Below are 14 films that contain arsenic. For each, the electron affinity, minimum direct gap and ionisation energy were calculated with PBEsol, using GPAW. The crystal structures had been relaxed beforehand with r2SCAN.

```
crystal           crystal structure    film  electron affinity (eV)  minimum direct gap (eV)  ionisation energy (eV)
AlGa3As3P(010)                   Cm   6.0 Å                   4.867                     0.48                    5.20
Al2GaSb2As(010)                Imm2   6.4 Å                   4.693                     0.43                    4.87
In2AsN(100)                  Pmn2_1   7.8 Å                   4.287                     0.81                    5.07
BeSiAs2(110)                  I-42d   3.8 Å                   4.231                     1.47                    5.58
GaAs(110)               zinc blende  14.3 Å                   4.100                     0.96                    4.86
Ga2In2SbAs3(010)                 Cm  10.6 Å                   4.064                     0.65                    4.71
TiRhAs(110)            half-Heusler   4.1 Å                   3.979                     0.57                    4.26
Ga2InAs2P(100)                 Imm2   8.1 Å                   3.896                     1.27                    5.08
GaIn2SbAs2(010)                  Cm   8.6 Å                   3.748                     0.95                    4.70
Ga4Sb3As(010)                    Cm   4.3 Å                   3.675                     1.49                    4.82
Al2GaAsP2(010)                 Imm2   3.9 Å                   3.494                     2.13                    5.57
Al2InBi2As(010)                  Cm   4.5 Å                   3.398                     1.34                    4.69
Ga2AsN(11-20)                  P3m1   3.6 Å                   3.152                     2.09                    5.24
BiAsSe(110)                    Pnma   5.2 Å                   3.124                     1.09                    4.12
```

At the top of the range lies Al2GaAsP2(010), with a minimum direct gap of 2.13 eV. At the bottom lies Al2GaSb2As(010), with 0.43 eV. On the whole, the minimum direct gap is smaller where the electron affinity is larger. This is a tendency, not a law. Compare BeSiAs2(110) and GaIn2SbAs2(010). The electron affinity of BeSiAs2(110) is larger, at 4.231 eV against 3.748 eV. Yet its minimum direct gap is larger: 1.47 eV against 0.95 eV. Compare Ga2AsN(11-20) and BiAsSe(110). Their electron affinity is nearly the same, 3.152 eV and 3.124 eV. Their minimum direct gap, however, differs clearly: 2.09 eV and 1.09 eV.